Calculations with r2SCAN+D3(BJ) in the unnamed plane-wave code gave density of states near the Fermi level and substitution energy for 8 selenium-doped crystals. The results are listed below.

```
crystal,crystal structure,defect,DOS within 0.4 eV of the Fermi level (states/eV per atom),substitution energy (eV)
Zr3Te2,I4/mmm,"Se-doped, cell of 25 atoms",0.6,-0.84
NbS2,CdI2 type,"Se-doped, cell of 27 atoms",0.5,0.46
Ba2IrO4,I4/mmm,"Se-doped, cell of 35 atoms",0.5,3.01
Nb2WMoS8,Pmm2,"Se-doped, cell of 24 atoms",0.4,0.48
Pt4Te7S,P3m1,"Se-doped, cell of 36 atoms",0.4,0.12
TiPdMoS6,Cm,"Se-doped, cell of 27 atoms",0.2,0.27
HfTe2,CdI2 type,"Se-doped, cell of 27 atoms",0.2,-0.79
BaZn2P2,I4/mmm,"Se-doped, cell of 25 atoms",0.1,-0.29
```

Sorting by density of states near the Fermi level gives no clear order in the substitution energy. The density of states near the Fermi level is highest for Se-doped Zr3Te2 (0.6 states/eV per atom) and lowest for Se-doped BaZn2P2 (0.1 states/eV per atom).

The defects carry no charge. Their energies assume atoms are exchanged with the pure elements.